We calculate the Drude plasma energy, shear modulus and product of resistivity and mean free path of 6 crystals that contain gallium with PBEsol, using GPAW, and collect the results in the table below.

| crystal | Drude plasma energy (eV) | shear modulus (GPa) | resistivity × mean free path (×10⁻¹⁶ Ω m²) |
|---|---|---|---|
| AlGaIr2 (P4/mmm) | 4.709 | 67.08 | 18.984 |
| LiGa2Pt (Heusler) | 7.141 | 38.04 | 11.086 |
| Ga2Au (antifluorite) | 7.636 | 19.65 | 10.311 |
| Li2GaPt (F-43m) | 7.386 | 35.88 | 8.605 |
| LiGa2Ir (Heusler) | 7.392 | 44.58 | 8.149 |
| GaNi (CsCl type) | 7.262 | 49.59 | 7.092 |

Crystals with a higher shear modulus mostly have a lower Drude plasma energy. LiGa2Ir departs from this tendency. Its shear modulus is higher than that of LiGa2Pt (44.58 GPa against 38.04 GPa), but its Drude plasma energy is higher (7.392 eV against 7.141 eV). The largest value of the shear modulus belongs to AlGaIr2 (67.08 GPa) and the smallest to Ga2Au (19.65 GPa).